## Computed band gaps in crystals that contain oxygen

For this exercise I calculated the band gaps of 7 crystals that contain oxygen with RS-DDH+SOC, running the unnamed code, and collected the results in the table below. Before these calculations, I relaxed the crystal structures with a different method, r2SCAN. Only the mean atomic mass is not a calculated result here. The formula determines it.

\begin{tabular}{lrr}
\hline
crystal & band gap (eV) & mean atomic mass (u) \\
\hline
LaCO (C2/m) & 5.0 & 55.6 \\
Hf3N2O3 (Cmcm) & 4.9 & 76.4 \\
Zr3N2O3 (Cmcm) & 4.4 & 43.7 \\
La4C4SO3 (Cm) & 4.1 & 57.0 \\
La2C2SO (Cm) & 3.7 & 58.3 \\
La4C4S3O (Cm) & 3.3 & 59.7 \\
Ti3N2O3 (Cmcm) & 2.6 & 27.5 \\
\hline
\end{tabular}

Sorting the table by band gap does not bring the mean atomic mass values into any recognizable order.

Whether all of these crystals can be made is not something these calculations show. Some of them exist only on paper.